The surface energy and work function shown here for 11 films that contain copper were obtained by calculation, with PBEsol as the method and VASP 6.6.1 as the program.

| crystal | crystal structure | film | surface energy (J/m²) | work function (eV) |
|---|---|---|---|---|
| CuPd(110) | CsCl type | 18.8 Å | 1.7 | 5.17 |
| NiCu3Ag2(100) | C2/m | 8.0 Å | 1.5 | 4.45 |
| Li2CuO2(010) | Immm | 7.4 Å | 0.7 | 3.20 |
| InCuAg2(11-20) | P3m1 | 4.5 Å | 0.9 | 4.51 |
| CuAu2Pt3(100) | C2/m | 8.5 Å | 1.9 | 5.41 |
| CuAu5Sn6(10-10) | P-3m1 | 3.7 Å | 0.6 | 4.40 |
| NiCu3(010) | C2/m | 6.3 Å | 2.1 | 4.57 |
| Al4CuW(110) | Cmme | 6.7 Å | 1.6 | 4.34 |
| Zn2NiCu(110) | Pmmm | 8.4 Å | 1.4 | 4.83 |
| AlNi2Cu(110) | Pmm2 | 8.3 Å | 1.7 | 4.85 |
| CuAg2Sn(010) | Pm | 6.9 Å | 0.8 | 4.56 |

- No crystal in the table exceeds NiCu3(010) in surface energy, which reaches 2.1 J/m² there, and none falls below CuAu5Sn6(10-10), at 0.6 J/m².
- There is a tendency here: where the surface energy is higher, the work function is mostly larger as well.
- Al4CuW(110) does not fit this tendency: its surface energy is higher than that of CuAg2Sn(010) (1.6 J/m² against 0.8 J/m²), yet its work function is smaller (4.34 eV against 4.56 eV).
- A second exception concerns NiCu3(010) and CuPd(110). NiCu3(010) has the higher surface energy, 2.1 J/m² against 1.7 J/m², yet its work function is smaller than that of CuPd(110), 4.57 eV against 5.17 eV.
- Averaged over the 4 crystals that contain nickel, the surface energy comes to 1.7 J/m². For the remaining crystals the mean is 1.2 J/m².